**Effective hole mass and band gap across crystals that contain chlorine**

Calculations with r2SCAN in VASP 6.6.1 supplied the effective hole mass and band gap shown for the 6 crystals that contain chlorine in this table. The crystal structures used here had been relaxed beforehand with PBE+D3(BJ).

| crystal | hole mass (mₑ) | band gap (eV) |
|---|---|---|
| LiAgAu2Cl8 (P-1) | 2.7 | 0.779 |
| ZrTiN2Cl2 (P2/m) | 0.9 | 1.274 |
| Zr2BrN2Cl (R3m) | 1.0 | 1.890 |
| ZrNCl (R-3m) | 0.9 | 2.052 |
| MgCdCl4 (C2/m) | 1.5 | 4.597 |
| AlCl3 (C2/m) | 1.6 | 5.822 |

- No consistent pattern links the effective hole mass to the band gap among these crystals.
- Of the crystals in the table, AlCl3 has the largest band gap, at 5.822 eV, and LiAgAu2Cl8 has the smallest, at 0.779 eV.
- A mean band gap of 1.739 eV is found for the 3 crystals that contain zirconium, compared with 3.733 eV for all other entries.